# Crystals of four elements, calculated volume per atom and density

For 18 crystals of four elements, volume per atom and density were calculated with PBEsol using SIESTA. The results are listed below. The mean atomic mass needs no calculation. It is fixed by the formula.

| crystal | structure | volume per atom (Å³) | density (g/cm³) | mean atomic mass (u) |
|---|---|---|---|---|
| CsNaICl | P4/mmm | 42.1 | 3.1 | 79.6 |
| AgBi3As2Te2 | P-4m2 | 36.0 | 6.6 | 142.5 |
| SiGeSn2Te8 | Pmmm | 32.7 | 5.8 | 113.2 |
| CdHg4Se4S | Imm2 | 28.3 | 7.4 | 126.3 |
| Zr2HfGeS8 | C222 | 23.4 | 4.1 | 57.5 |
| Ag3Bi2PS6 | P-3m1 | 20.0 | 6.7 | 80.4 |
| Zr2Co2BiSb | P-4m2 | 18.8 | 9.3 | 105.2 |
| LaCuPS | P4/nmm | 18.6 | 5.9 | 66.4 |
| Nb4Zn3In6Si3 | Pmm2 | 17.5 | 8.0 | 83.8 |
| Co2NiSn2S2 | C2/m | 15.3 | 7.4 | 68.3 |
| BaSrZr2O6 | Amm2 | 14.4 | 5.8 | 50.3 |
| LiAgBi2O6 | R3 | 13.8 | 7.6 | 62.9 |
| AlInCu2O4 | P-3m1 | 11.9 | 5.8 | 41.6 |
| AlBPN | R3m | 11.6 | 3.0 | 20.7 |
| Zr2TaWC4 | C2/m | 11.5 | 10.7 | 74.4 |
| Sc2AlGaO6 | Cm | 11.5 | 4.1 | 28.3 |
| YScAlN3 | Imm2 | 11.5 | 4.9 | 33.8 |
| Co2CuPtO4 | P2/m | 9.9 | 9.3 | 55.1 |

- Volume per atom is largest for CsNaICl (42.1 Å³) and smallest for Co2CuPtO4 (9.9 Å³).
- Crystals with a larger volume per atom mostly have a higher mean atomic mass as well.
- BaSrZr2O6 and Zr2TaWC4 run against this tendency. BaSrZr2O6 has the larger volume per atom, 14.4 Å³ against 11.5 Å³, yet its mean atomic mass is lower: 50.3 u against 74.4 u.
- The volume per atom of AlBPN is 11.6 Å³, close to 11.5 Å³ for Zr2TaWC4. Their mean atomic mass values, 20.7 u and 74.4 u, are clearly apart.
- The 4 entries that contain aluminium have an average volume per atom of 11.6 Å³, compared with 21.6 Å³ for all other entries.